Crystals of space group P-4m2: band gaps

For 13 crystals of space group P-4m2, the band gaps were calculated in VASP at the HSEsol level and are listed in the table. Before these calculations, all structures had been relaxed with r2SCAN. The column for mean atomic mass is taken from the formula of each crystal rather than calculated.

| crystal | band gap (eV) | mean atomic mass (u) |
|---|---|---|
| Pt2BrN | 0.000 | 121.0 |
| AgInTe2 | 0.497 | 119.5 |
| Pt2NCl | 0.000 | 109.9 |
| In2SbP | 0.290 | 95.6 |
| SiGe2Pb | 0.000 | 95.1 |
| GaInAs2 | 0.553 | 83.6 |
| HfSnC2 | 1.343 | 80.3 |
| SiGe2Sn | 0.548 | 73.0 |
| LaTaO4 | 3.450 | 64.0 |
| YTaO4 | 3.845 | 55.6 |
| ScTaO4 | 4.005 | 48.3 |
| Y2AlInN4 | 1.165 | 47.0 |
| InAlN2 | 2.228 | 42.5 |

The band gap decreases step by step down the group: ScTaO4 4.005 eV, YTaO4 3.845 eV, LaTaO4 3.450 eV. Crystals with a larger band gap mostly have a lower mean atomic mass. AgInTe2 and SiGe2Pb break the pattern. AgInTe2 has the larger band gap, 0.497 eV to 0.000 eV, but its mean atomic mass is higher, 119.5 u to 95.1 u. Likewise, LaTaO4 has a larger band gap than Y2AlInN4 (3.450 eV against 1.165 eV) but a mean atomic mass that is higher (64.0 u against 47.0 u). The 3 crystals that contain tantalum have a mean band gap of 3.767 eV, the others one of 0.662 eV.